Calculated density of states near the Fermi level and maximum atomic spin moment for manganese-doped crystals that contain aluminium

Calculated values of the density of states near the Fermi level and maximum atomic spin moment for 11 manganese-doped crystals that contain aluminium are collected in the table. The calculations used PBEsol in VASP.

| crystal | crystal structure | defect | DOS within 0.4 eV of the Fermi level (states/eV per atom) | max. spin moment of an atom (μB) |
|---|---|---|---|---|
| Al3Cu5 | C2/m | Mn-doped, cell of 24 atoms | 0.344 | 3.319 |
| Al3Ir | Cu3Au type | Mn-doped, cell of 32 atoms | 0.347 | 2.031 |
| Al3Rh | Cu3Au type | Mn-doped, cell of 32 atoms | 0.354 | 1.640 |
| AlCu | R-3m | Mn-doped, cell of 32 atoms | 0.361 | 2.586 |
| Al | hcp | Mn-doped, cell of 48 atoms | 0.422 | 2.545 |
| Al3Ni2Cu | P4mm | Mn-doped, cell of 24 atoms | 0.434 | 0.777 |
| Ti2AlC | P6_3/mmc | Mn-doped, cell of 32 atoms | 0.452 | 0.981 |
| TiAl3 | I4/mmm | Mn-doped, cell of 36 atoms | 0.460 | 1.962 |
| V2AlO4 | Imma | Mn-doped, cell of 28 atoms | 0.483 | 4.215 |
| Ti3Al8W | Amm2 | Mn-doped, cell of 36 atoms | 0.535 | 2.664 |
| Ti4Nb3Al9 | P4/mmm | Mn-doped, cell of 32 atoms | 0.620 | 2.515 |

In this table, no clear link between the maximum atomic spin moment and the density of states near the Fermi level can be seen. At the top of the range of density of states near the Fermi level is Mn-doped Ti4Nb3Al9 with 0.620 states/eV per atom. At the bottom is Mn-doped Al3Cu5 with 0.344 states/eV per atom. Splitting the table, the 4 crystals that contain titanium give a mean density of states near the Fermi level of 0.517 states/eV per atom and the remaining ones 0.392 states/eV per atom. Mn-doped Al and Mn-doped Ti4Nb3Al9 have nearly the same maximum atomic spin moment (2.545 μB and 2.515 μB), but clearly different values of density of states near the Fermi level: 0.422 states/eV per atom and 0.620 states/eV per atom.